A table of volume per atom and band gap for crystals that contain oxygen

I calculated the volume per atom and band gap of 10 crystals that contain oxygen with PBE, using CP2K, and the values are collected below.

```
crystal	volume per atom (Å³)	band gap (eV)
NaWO2 (R-3m)	10.6	0.0
Zr2HfGeO8 (C222)	13.6	3.4
ZrHfSi2O8 (I-4)	9.9	4.2
YBiTeO2 (I4mm)	20.2	0.8
ZrSiO4 (Amm2)	23.8	4.9
KBiO2 (R-3m)	18.2	0.9
HfSi2GeO8 (P2)	10.6	3.2
TiIr3O8 (Cmmm)	10.8	0.0
SrCa2Zr2Nb2O12 (R-3m)	14.2	2.1
NaSr3SbO6 (R-3c)	15.4	2.5
```

The volume per atom and the band gap do not appear to be related in any clear way here. For the 3 crystals that contain hafnium, the volume per atom averages 11.4 Å³, while the others average 16.2 Å³.

Measured band gaps are usually larger than those calculated with PBE.